# Crystals of space group P-62m compared by mean nearest-neighbour distance and formation energy

For 8 crystals of space group P-62m, the mean nearest-neighbour distance and formation energy were calculated in UPET at the PET-OMAD-S level and are listed below.

```
crystal   mean nearest-neighbour distance (Å)  formation energy (eV/atom)
Ti5V                                    2.785                      0.0644
YMgGa                                   2.875                     −0.5362
CaCdGe                                  2.858                     −0.5429
Hf3Bi2S3                                2.618                     −0.8789
Ti3P2S3                                 2.416                     −1.0061
Hf3Sb2S3                                2.601                     −1.0252
Hf3As2S3                                2.559                     −1.1622
Hf3P2S3                                 2.538                     −1.1962
```

Crystals with a higher formation energy mostly have a larger mean nearest-neighbour distance as well, though not in every case. Against the tendency, Ti3P2S3 shows a higher formation energy than Hf3As2S3 (−1.0061 eV/atom vs. −1.1622 eV/atom), while its mean nearest-neighbour distance is smaller (2.416 Å vs. 2.559 Å). Each step in Hf3P2S3 −1.1962 eV/atom, Hf3As2S3 −1.1622 eV/atom, Hf3Sb2S3 −1.0252 eV/atom, Hf3Bi2S3 −0.8789 eV/atom swaps one element for a heavier member of the same group, and each step raises the formation energy. Of all entries, Ti5V has the highest formation energy at 0.0644 eV/atom, while Hf3P2S3 has the lowest at −1.1962 eV/atom.